Computed minimum direct gaps, crystals of space group Fm-3m

For 8 crystals of space group Fm-3m, the minimum direct gaps below were calculated with PBE in GPAW 26.7.0. The geometries come from an earlier relaxation with another method, r2SCAN. Unlike the other columns, the mean atomic mass comes from the formula, not from the calculations.

```json
[
  {"crystal": "Na3YBr6", "mean atomic mass (u)": 64, "minimum direct gap (eV)": 3.109},
  {"crystal": "Sr2ZrSnO6", "mean atomic mass (u)": 48, "minimum direct gap (eV)": 4.228},
  {"crystal": "Cs2InAgCl6", "mean atomic mass (u)": 70, "minimum direct gap (eV)": 1.026},
  {"crystal": "Sr2ZrGeO6", "mean atomic mass (u)": 44, "minimum direct gap (eV)": 4.289},
  {"crystal": "Sr2ZrPbO6", "mean atomic mass (u)": 57, "minimum direct gap (eV)": 2.806},
  {"crystal": "BaSrTi2O6", "mean atomic mass (u)": 42, "minimum direct gap (eV)": 1.837},
  {"crystal": "Cs2NaYBr6", "mean atomic mass (u)": 86, "minimum direct gap (eV)": 4.220},
  {"crystal": "HfTiPb2O6", "mean atomic mass (u)": 74, "minimum direct gap (eV)": 2.530}
]
```

Sorting by mean atomic mass does not sort the crystals by minimum direct gap in any clear way. Split the table: 3 crystals contain zirconium, with a mean minimum direct gap of 3.774 eV. The others average 2.544 eV. The largest minimum direct gap belongs to Sr2ZrGeO6, at 4.289 eV, and the smallest minimum direct gap to Cs2InAgCl6, at 1.026 eV. Across Sr2ZrGeO6 4.289 eV, Sr2ZrSnO6 4.228 eV, Sr2ZrPbO6 2.806 eV, where one element moves down its group, the minimum direct gap drops step by step.